We calculated Fermi velocity and maximum atomic spin moment for 7 crystals that contain indium with LDA (VWN), using FLEUR MaX-R8.1, and put the results in the table below. The structures themselves were relaxed beforehand with PBE. Just to be clear, the mean atomic mass comes from the formula, not from the calculations.

| crystal | structure | mean Fermi velocity (×10⁵ m/s) | mean atomic mass (u) | max. spin moment of an atom (μB) |
|---|---|---|---|---|
| InFeCo2 | Heusler | 4.90 | 72.13 | 2.812 |
| MnInNi2 | Heusler | 4.55 | 71.79 | 3.443 |
| In2CoNi | P4/mmm | 3.91 | 86.82 | 0.680 |
| GdLuIn2 | Heusler | 3.82 | 140.47 | 6.952 |
| TbInAu2 | Heusler | 1.47 | 166.92 | 5.828 |
| TmLuIn2 | Heusler | 1.19 | 143.38 | 1.193 |
| SmLuIn2 | Heusler | 1.11 | 138.74 | 5.669 |

The highest Fermi velocity in the table belongs to InFeCo2, at 4.90 ×10⁵ m/s, and the lowest to SmLuIn2, at 1.11 ×10⁵ m/s. Crystals with a higher Fermi velocity mostly have a lower mean atomic mass. TbInAu2 and SmLuIn2 don't follow the trend. The Fermi velocity of TbInAu2 is 1.47 ×10⁵ m/s, that of SmLuIn2 1.11 ×10⁵ m/s, yet TbInAu2 has the higher mean atomic mass: 166.92 u against 138.74 u. The 3 crystals that contain lutetium have a mean Fermi velocity of 2.04 ×10⁵ m/s, the rest 3.71 ×10⁵ m/s.